## The elastic constant C33 and formation energy of crystals that contain silicon

For each of 7 crystals that contain silicon, the table gives the elastic constant C33 and formation energy, computed with SevenNet-0 using the SevenNet 0.13.0 code.

\begin{tabular}{lrr}
\hline
crystal & C33 (GPa) & formation energy (eV/atom) \\
\hline
CaAg2SiO4 (I-42m) & 171 & -1.811 \\
ZrTaSiC (R3m) & 249 & -0.692 \\
Zn4SiGeO8 (P3m1) & 283 & -1.710 \\
ZnSiO3 (R3c) & 326 & -2.028 \\
Si6GeC7 (R3m) & 406 & -0.176 \\
YTaSi2O8 (I-4m2) & 427 & -2.960 \\
ZrCo6Si3Ge3 (P-6m2) & 443 & -0.440 \\
\hline
\end{tabular}

Knowing the formation energy of a crystal in this table tells one little about its elastic constant C33. ZrCo6Si3Ge3 has the highest elastic constant C33 in the table, 443 GPa, and CaAg2SiO4 the lowest elastic constant C33, 171 GPa.